Calculated values of mean nearest-neighbour distance and electron affinity for films that contain oxygen

The table below lists the mean nearest-neighbour distance and electron affinity of 10 films that contain oxygen. All values were calculated with PBEsol in CP2K.

| crystal | crystal structure | film | mean nearest-neighbour distance (Å) | electron affinity (eV) |
|---|---|---|---|---|
| GeO2(001) | rutile | 5.8 Å | 1.82 | 6.4 |
| V2CdO6(010) | C2/m | 7.2 Å | 1.75 | 4.8 |
| Ta2O5(010) | Cmmm | 19.5 Å | 1.92 | 4.6 |
| LaVO4(110) | I4_1/amd | 10.5 Å | 1.83 | 4.3 |
| TaAlO4(001) | P2/c | 9.8 Å | 1.87 | 3.7 |
| LaTaO4(010) | P2/c | 11.3 Å | 1.98 | 2.8 |
| La2Zn2BiSbO2(100) | – | 8 Å, Bi at the surface | 2.48 | 2.6 |
| HfO2(001) | I4_1/amd | 13.1 Å | 2.04 | 2.4 |
| Sr2TiO4(100) | I4/mmm | 7.7 Å | 2.08 | 1.6 |
| LiScO2(001) | P4_12_12 | 4.9 Å | 1.90 | 1.6 |

Similar mean nearest-neighbour distances need not mean similar electron affinities. For GeO2(001) and LaVO4(110) the mean nearest-neighbour distance is 1.82 Å and 1.83 Å, while the electron affinity is 6.4 eV and 4.3 eV. On the whole, the crystals with the larger mean nearest-neighbour distance are those with the smaller electron affinity. One exception is La2Zn2BiSbO2(100). Its mean nearest-neighbour distance of 2.48 Å exceeds the 1.90 Å of LiScO2(001), but its electron affinity (2.6 eV) is larger than that of LiScO2(001) (1.6 eV).